**Computed values of mean nearest-neighbour distance, work function and surface energy for films with (110) faces**

For this report, the mean nearest-neighbour distance, work function and surface energy of 11 films with (110) faces were calculated with PBEsol using the unnamed code, and the results are collected in the following table.

```
crystal        crystal structure    film  mean nearest-neighbour distance (Å)  work function (eV)  surface energy (J/m²)
Pd(110)                      fcc  16.4 Å                               2.7030                 5.0                    2.1
Al4CuW(110)                 Cmme   9.0 Å                               2.5112                 4.3                    1.5
YPtSb(110)          half-Heusler  11.5 Å                               2.7530                 3.7                    1.3
Au(110)                      fcc  10.1 Å                               2.8171                 5.1                    1.3
Al4Ni5Cu(110)             P4/mmm   4.1 Å                               2.4160                 4.8                    1.9
CoGe(110)                   C2/m  10.6 Å                               2.3280                 4.8                    1.8
NiSi(110)                  P2_13   9.5 Å                               2.2933                 4.8                    1.3
CoRu(110)                 P4/mmm   3.6 Å                               2.3856                 4.9                    3.1
WSi2(110)                 I4/mmm  15.9 Å                               2.5476                 4.4                    2.6
HfTiSi4(110)                F222   4.2 Å                               2.4552                 3.7                    2.1
AlCo(110)              CsCl type  10.0 Å                               2.4145                 5.0                    2.4
```

If the table is split into the 3 crystals that contain cobalt and the others, the mean surface energy is 2.4 J/m² for the first group and 1.8 J/m² for the second. Comparing the surface energy with the mean nearest-neighbour distance, no clear relation between the two can be seen for these crystals.